## Computed surface energy, ionisation energy and band gap for films that contain mercury

The table gives the surface energy, ionisation energy and band gap calculated for 12 films that contain mercury. The calculations were performed with VASP 6.6.1 at the PBE level.

\begin{tabular}{lrrrrr}
\hline
crystal & crystal structure & film & surface energy (J/m²) & ionisation energy (eV) & band gap (eV) \\
\hline
Hg3TeSeS(11-20) & P3m1 & 8.9 Å & 0.068 & 5.29 & 0.7 \\
ZnHg2SeS2(11-20) & P3m1 & 4.2 Å & 0.097 & 5.74 & 1.6 \\
Zn2Hg3Te4Se(010) & Cm & 4.5 Å & 0.105 & 5.26 & 1.5 \\
ZnHg2Te3(010) & Imm2 & 13.7 Å & 0.114 & 5.00 & 0.5 \\
HgTe(110) & zinc blende & 11.8 Å & 0.118 & 4.92 & 0.3 \\
CdHg4S5(100) & I-4m2 & 4.2 Å & 0.143 & 5.67 & 1.3 \\
HgCdSe2(100) & Pmn2\_1 & 11.0 Å & 0.162 & 5.57 & 0.9 \\
ZnCd3HgTe5(11-20) & R3m & 9.2 Å & 0.166 & 5.24 & 1.2 \\
Zn2Hg2SeS3(11-20) & P3m1 & 10.2 Å & 0.172 & 5.70 & 1.2 \\
ZnCdHgS3(11-20) & P3m1 & 4.1 Å & 0.189 & 5.92 & 1.9 \\
Mg3HgSeS3(11-20) & P3m1 & 6.2 Å & 0.426 & 5.89 & 2.1 \\
MgZn2HgO4(11-20) & P3m1 & 6.7 Å & 0.648 & 5.72 & 1.0 \\
\hline
\end{tabular}

Crystals with a higher ionisation energy tend to have a larger band gap as well. This tendency does not hold for MgZn2HgO4(11-20) and Zn2Hg3Te4Se(010). Although MgZn2HgO4(11-20) has the higher ionisation energy of the two (5.72 eV against 5.26 eV), its band gap, 1.0 eV, is smaller than that of Zn2Hg3Te4Se(010), 1.5 eV. An additional counterexample is provided by HgCdSe2(100) relative to ZnCd3HgTe5(11-20). The higher ionisation energy is found for HgCdSe2(100) (5.57 eV, as opposed to 5.24 eV), while the band gap of HgCdSe2(100), at 0.9 eV, is smaller than that of ZnCd3HgTe5(11-20) at 1.2 eV.